Fluorine-doped crystals: density of states near the Fermi level and distance to the site's neighbours

We have now calculated the density of states near the Fermi level and distance to the site's neighbours for 18 fluorine-doped crystals, using PBE in the unnamed plane-wave code, and the results are collected in the table.

```
crystal     crystal structure                     defect  DOS within 0.4 eV of the Fermi level (states/eV per atom)  mean distance to neighbours (Å)
HfTaC2                   R-3m  F-doped, cell of 28 atoms                                                        0.3                             2.46
Hf3TiC2N2                P4mm  F-doped, cell of 32 atoms                                                        0.3                             2.47
Zr4Hf3N7                 C2/m  F-doped, cell of 28 atoms                                                        0.3                             2.45
Ti4O5                    I4/m  F-doped, cell of 36 atoms                                                        0.4                             2.31
Zr3CN                     R3c  F-doped, cell of 30 atoms                                                        0.6                             2.41
Hf3CN2                   C2/c  F-doped, cell of 36 atoms                                                        0.3                             2.47
Ba3Ti2TaO9              P-3m1  F-doped, cell of 30 atoms                                                        0.3                             2.22
ZrHfTiN3                 Imm2  F-doped, cell of 30 atoms                                                        0.4                             2.43
Ti3NbAl2C2               P3m1  F-doped, cell of 32 atoms                                                        0.4                             2.27
Zr2Ta5C7                 R-3m  F-doped, cell of 42 atoms                                                        0.3                             2.51
IrRu3O8                   R-3  F-doped, cell of 24 atoms                                                        0.5                             2.10
Ba2ZrNbO6              P4/mmm  F-doped, cell of 40 atoms                                                        0.2                             2.24
CuO                  P4_2/mmc  F-doped, cell of 32 atoms                                                        0.6                             2.09
SrCa2Cu3O6               Cmmm  F-doped, cell of 24 atoms                                                        0.2                             2.11
Zr6CN3                     R3  F-doped, cell of 30 atoms                                                        0.5                             2.41
HfWO4                      Pc  F-doped, cell of 24 atoms                                                        0.4                             2.26
LiInO                  P4/mmm  F-doped, cell of 24 atoms                                                        0.1                             2.31
Hf3O                     R-3c  F-doped, cell of 32 atoms                                                        0.5                             2.35
```

F-doped Zr2Ta5C7 comes out on top for distance to the site's neighbours with 2.51 Å, while F-doped CuO sits at the bottom with 2.09 Å. The density of states near the Fermi level and the distance to the site's neighbours don't seem to be connected in any clear way here. The mean distance to the site's neighbours is 2.22 Å among the 9 crystals that contain oxygen and 2.43 Å among those that don't.